# Calculated defect formation energy, maximum shift of a host atom, outward shift of the neighbours and density of states near the Fermi level of carbon vacancies in crystals that contain carbon

The following table lists 11 carbon vacancies in crystals that contain carbon together with their defect formation energy, maximum shift of a host atom, outward shift of the neighbours and density of states near the Fermi level, values that were obtained from r2SCAN calculations carried out in the unnamed plane-wave code.

| crystal | crystal structure | defect | defect formation energy (eV) | max. shift of a host atom (Å) | mean outward shift of neighbours (Å) | DOS within 0.4 eV of the Fermi level (states/eV per atom) |
|---|---|---|---|---|---|---|
| LaBC | I4mm | C vacancy, cell of 23 atoms | 1.2 | 1.34 | -1.34 | 0.4 |
| WMoSi4C6 | P3m1 | C vacancy (site 2 of 6), cell of 47 atoms | 2.3 | 0.65 | 0.22 | 0.3 |
| Si2GeSnC2 | P3m1 | C vacancy (next to 1 Si), cell of 23 atoms | 1.2 | 0.11 | -0.10 | 0.2 |
| TaNbC2 | R-3m | C vacancy, cell of 27 atoms | 0.5 | 0.11 | 0.10 | 0.3 |
| Zr4WC5 | R-3m | C vacancy (site 2 of 3), cell of 29 atoms | 1.4 | 0.10 | 0.10 | 0.3 |
| Hf2Ta3Nb3C8 | Cm | C vacancy (site 5 of 8), cell of 31 atoms | 1.2 | 0.10 | 0.06 | 0.3 |
| ZrHf3C4 | Pmmm | C vacancy (site 1 of 3), cell of 31 atoms | 1.6 | 0.09 | 0.08 | 0.2 |
| Zr2InC | P6_3/mmc | C vacancy, cell of 31 atoms | 3.5 | 0.08 | 0.08 | 0.4 |
| Zr2SnC | P6_3/mmc | C vacancy, cell of 31 atoms | 3.4 | 0.08 | 0.07 | 0.4 |
| Ti3CN2 | P-3m1 | C vacancy, cell of 23 atoms | 1.4 | 0.08 | 0.07 | 0.4 |
| W5Mo2C7 | Cm | C vacancy (site 6 of 7), cell of 41 atoms | 2.4 | 0.05 | 0.03 | 0.2 |

Broadly speaking, the defect formation energy falls as the maximum shift of a host atom rises in this set, so that crystals with a larger maximum shift of a host atom mostly show a lower defect formation energy. The comparison between the C vacancy in WMoSi4C6 and the C vacancy in Hf2Ta3Nb3C8 does not fit this picture. The maximum shift of a host atom of the C vacancy in WMoSi4C6 is 0.65 Å, larger than the 0.10 Å of the C vacancy in Hf2Ta3Nb3C8, but the defect formation energy of the C vacancy in WMoSi4C6 is higher, at 2.3 eV compared with 1.2 eV.

All defects are treated as neutral, with their energies given for the exchange of atoms with the pure elements.